The table below lists the calculated surface energy, mean nearest-neighbour distance and work function of 8 films with (10-10) faces, obtained with r2SCAN in the unnamed plane-wave code.

\begin{tabular}{lrrrrr}
\hline
crystal & crystal structure & film & surface energy (J/m²) & mean nearest-neighbour distance (Å) & work function (eV) \\
\hline
Re2C(10-10) & P6\_3/mmc & 9.9 Å & 3.854 & 2.110 & 5.1 \\
V2AlC(10-10) & P6\_3/mmc & 7.5 Å & 3.276 & 2.145 & 4.1 \\
Ti2GaC(10-10) & P6\_3/mmc & 7.9 Å & 2.670 & 2.231 & 3.9 \\
Fe2Co3Ge(10-10) & P-3m1 & 3.4 Å & 2.417 & 2.339 & 4.2 \\
WN(10-10) & wurtzite & 5.0 Å & 1.132 & 1.898 & 4.9 \\
Li2Ga4PtRh(10-10) & R-3m & 3.8 Å & 1.034 & 2.522 & 3.8 \\
BaCu4As2(10-10) & R-3m & 3.6 Å & 0.975 & 2.460 & 3.6 \\
Cu3AuSn4(10-10) & P-3m1 & 7.2 Å & 0.821 & 2.572 & 4.3 \\
\hline
\end{tabular}

At the top of the range stands Cu3AuSn4(10-10), with a mean nearest-neighbour distance of 2.572 Å. At the bottom stands WN(10-10), with 1.898 Å. As a rule, though not without exceptions, a larger mean nearest-neighbour distance goes with a lower surface energy in this table. Compare V2AlC(10-10) with WN(10-10). With 2.145 Å against 1.898 Å, V2AlC(10-10) has the larger mean nearest-neighbour distance, and still its surface energy is higher: 3.276 J/m² against 1.132 J/m².